### Survey of minimum direct gap, ionisation energy and electron affinity in films that contain hafnium

The table below lists the minimum direct gap, ionisation energy and electron affinity of 6 films that contain hafnium, all calculated with rSCAN in VASP 6.6.1. All calculations start from structures relaxed earlier with r2SCAN.

```
crystal	crystal structure	film	minimum direct gap (eV)	ionisation energy (eV)	electron affinity (eV)
HfO2(100)	Pca2_1	10.4 Å	4.648	7.5	2.843
MgHf2O5(001)	Cmcm	5.2 Å	4.165	5.8	1.976
HfTiO4(010)	P2_12_12	7.6 Å	2.915	6.8	3.934
K4HfCS6(010)	Imm2	5.7 Å	2.231	4.2	2.049
HfSiO4(010)	Cmmm	9.8 Å	1.712	7.1	5.462
HfSnO4(100)	Cmmm	10.1 Å	1.695	7.6	6.016
```

The minimum direct gap spans from 1.695 eV for HfSnO4(100) up to 4.648 eV for HfO2(100). As a rule, though not without exceptions, a crystal with a larger minimum direct gap in this table has a smaller electron affinity. Compare HfO2(100) with MgHf2O5(001): the minimum direct gap is larger for HfO2(100) (4.648 eV against 4.165 eV), while the electron affinity is larger (2.843 eV against 1.976 eV).